This table gives the volume per atom and density of 11 crystals of space group P31m. The figures were calculated, using SevenNet-0 within SevenNet 0.13.0. The column of mean atomic masses needs no calculation, since it comes straight from the formula.

```
crystal,volume per atom (Å³),mean atomic mass (u),density (g/cm³)
Sc6Al3Ga2BN12,12.2,28,3.8
Hg6Te3SeS2,32.6,144,7.3
Mg3ZnCd2Se3S3,25.4,58,3.8
Zn6Te3SeS2,25.4,77,5.0
Si2GeSn,24.7,62,4.2
Sc6Al3GaB2N12,11.7,25,3.6
MgCd5O6,16.2,57,5.8
Cd6Te3SeS2,31.7,100,5.2
Mg3Zn2CdO6,13.0,34,4.4
W5MoSi3C3,12.8,95,12.3
WMoSiC,12.9,80,10.3
```

Of the crystals listed, Hg6Te3SeS2 has the largest volume per atom (32.6 Å³) and Sc6Al3GaB2N12 the smallest (11.7 Å³). As a general trend, a crystal with a higher mean atomic mass tends to have a larger volume per atom too. One case running against this is W5MoSi3C3, whose mean atomic mass (95 u) exceeds that of Mg3ZnCd2Se3S3 (58 u) while its volume per atom (12.8 Å³) is smaller than that of Mg3ZnCd2Se3S3 (25.4 Å³). The tendency fails too for WMoSiC relative to Si2GeSn. The mean atomic mass of WMoSiC is higher (80 u and 62 u respectively), but its volume per atom is smaller (12.9 Å³ and 24.7 Å³ respectively). The series Zn6Te3SeS2 25.4 Å³, Cd6Te3SeS2 31.7 Å³, Hg6Te3SeS2 32.6 Å³ replaces one element by the next one down its group, and the volume per atom grows each time. With mean atomic masses of 58 u and 57 u, Mg3ZnCd2Se3S3 and MgCd5O6 are close in this respect, yet the volume per atom is 25.4 Å³ for the one and 16.2 Å³ for the other.